## Arsenic vacancies: defect formation energy and outward shift of the neighbours

Calculated defect formation energy and outward shift of the neighbours for 16 arsenic vacancies are given in the table. The calculations used PBEsol as implemented in the unnamed code.

```
crystal     crystal structure                                                                                           defect  defect formation energy (eV)  mean outward shift of neighbours (Å)
Al4SbAs3                P-42m              As vacancy (site 1 of 2), +1.5% biaxial strain in the (001) plane, cell of 63 atoms                         3.744                                 -0.30
Al3Ga4As7                 R3m                                                       As vacancy (site 6 of 7), cell of 55 atoms                         3.618                                 -0.26
Ta5As4                   I4/m                                                                     As vacancy, cell of 26 atoms                         3.497                                  0.01
Al6Sb3As2P                 Pm                                                       As vacancy (site 1 of 2), cell of 47 atoms                         3.439                                 -0.16
Al4In3As7                 R3m                                                       As vacancy (site 4 of 7), cell of 41 atoms                         3.364                                 -0.19
BaCuAs               P6_3/mmc                                                                     As vacancy, cell of 23 atoms                         3.361                                  0.31
ThSc3As4                Pm-3m                                             As vacancy (next to 4 Sc and 2 Th), cell of 31 atoms                         3.224                                  0.04
Ga6AsP5                  P3m1                                                                     As vacancy, cell of 47 atoms                         2.890                                 -0.22
Ga3InAs4                P-43m                                                                     As vacancy, cell of 31 atoms                         2.698                                 -0.27
Al2GaB2As5               Imm2                                              As vacancy (next to 2 B and 2 Ga), cell of 49 atoms                         2.623                                 -0.11
GaInAsP                  Pmm2                                                                     As vacancy, cell of 31 atoms                         2.483                                 -0.21
In2AsP                    R3m                                                       As vacancy (site 2 of 2), cell of 31 atoms                         2.278                                 -0.22
Ga2InAs3                   Cm  As vacancy (next to 1 Ga and 3 In), +0.8% biaxial strain in the (10-10) plane, cell of 23 atoms                         2.040                                 -0.18
Cd2AsP3                    C2                                                                     As vacancy, cell of 23 atoms                         1.913                                 -0.57
Hf3As2S3                P-62m                                                                     As vacancy, cell of 23 atoms                         1.849                                  0.19
AlGa2BAs4                P3m1                                              As vacancy (next to 3 B and 1 Ga), cell of 31 atoms                         1.467                                  0.59
```

The As vacancy in Cd2AsP3 shows the smallest outward shift of the neighbours (-0.57 Å), and the As vacancy in AlGa2BAs4 the largest (0.59 Å). Within this table, knowing the outward shift of the neighbours of a crystal tells one little about its defect formation energy. A mean outward shift of the neighbours of -0.28 Å is found for the 5 crystals that contain phosphorus, compared with -0.02 Å for the remainder. All defects considered are neutral. Their energies are given for atoms exchanged with the pure elements.